# A table of films with (010) faces with their density of states near the Fermi level and work function

In the table, 14 films with (010) faces appear with their density of states near the Fermi level and work function. Each value was calculated with r2SCAN in the unnamed code. We took the crystal structures as previously relaxed with PBEsol.

| crystal | crystal structure | film | DOS within 0.2 eV of the Fermi level (states/eV per atom) | work function (eV) |
|---|---|---|---|---|
| Hf2V2SO7(010) | – | 13 Å, S at the surface | 0.27 | 5.8 |
| Ta2NbTe6(010) | C2/m | 3.6 Å | 0.65 | 4.9 |
| NiPtSiGe(010) | P2_1/m | 7.1 Å | 0.48 | 4.8 |
| CoTe2(010) | Pnnm | 15.5 Å | 0.47 | 4.8 |
| Rh2Sn(010) | Pnma | 8.4 Å | 0.79 | 4.6 |
| WMo2(010) | C2/m | 4.4 Å | 0.99 | 4.5 |
| TaNbAl6(010) | C2/m | 9.6 Å | 0.39 | 4.4 |
| CaZrCo4Si4(010) | C2/m | 3.8 Å | 0.99 | 4.3 |
| Y2Al3SiSn(010) | Cm | 4.1 Å | 0.52 | 4.2 |
| CoNiSi2(010) | Pmc2_1 | 17.2 Å | 0.37 | 4.2 |
| Al3Cu2(010) | C2/m | 17.5 Å | 0.32 | 4.1 |
| CoCuSi2(010) | Pmc2_1 | 11.3 Å | 0.46 | 4.0 |
| HfPtSi2(010) | Pmn2_1 | 17.1 Å | 0.31 | 3.8 |
| TiCoMo(010) | Ima2 | 8.8 Å | 1.12 | 3.6 |

Knowing the work function of a crystal in this set did not tell us much about its density of states near the Fermi level. At one end of the range stood Hf2V2SO7(010), with a work function of 5.8 eV, the largest work function in the table. At the other end stood TiCoMo(010), with 3.6 eV.